**The band gaps of crystals that contain chlorine**

Calculations with r2SCAN+rVV10 in VASP give the band gaps of the 6 crystals that contain chlorine listed in the table below. Before these calculations were made, the structures were relaxed with HSE06+D3, a different method. The mean atomic mass needs no calculation of this kind, since the formula determines it.

| crystal | structure | band gap (eV) | mean atomic mass (u) |
|---|---|---|---|
| PdH12C12N2Cl4 | P-1 | 1.4 | 14.0 |
| AuCl3 | P2_1/c | 1.6 | 75.8 |
| AlSbCl6 | C2/m | 3.9 | 45.2 |
| C4S3Cl4 | P-1 | 2.2 | 26.0 |
| SiH9C3Cl | P2_1/m | 6.3 | 7.8 |
| H2C9S2N2Cl2 | P-1 | 1.4 | 16.1 |

Between the band gap and the mean atomic mass no clear relation can be seen in this table.